### Results for crystals that contain nitrogen: maximum zone-centre phonon frequency without LO shift, effective electron mass and Young's modulus

For 9 crystals that contain nitrogen, the table gives the maximum zone-centre phonon frequency without LO shift, effective electron mass and Young's modulus as calculated with rev-vdW-DF2 in VASP.

```
crystal  structure  max. phonon at Γ, no LO shift (cm⁻¹)  electron mass (mₑ)  Young's modulus (GPa)
AlBAsN         R3m                                842.66               0.354                    252
AlN          P-6m2                                846.70               0.209                    129
B2SbN3    P6_3/mcm                               1150.46               0.275                    185
B3AsN2         R32                               1249.81               0.890                     88
B3SbN2         R32                               1285.55               0.904                     74
AlBAsN        Amm2                               1307.31               0.545                     81
BN             R3m                               1341.50               0.505                    236
BN        P6_3/mmc                               1345.59               0.522                    228
InBAsN        Amm2                               1372.46               0.196                     55
```

No clear relation between effective electron mass and Young's modulus emerges from the table. Of the crystals listed, B3SbN2 has the largest effective electron mass, at 0.904 mₑ, and InBAsN the smallest effective electron mass, at 0.196 mₑ.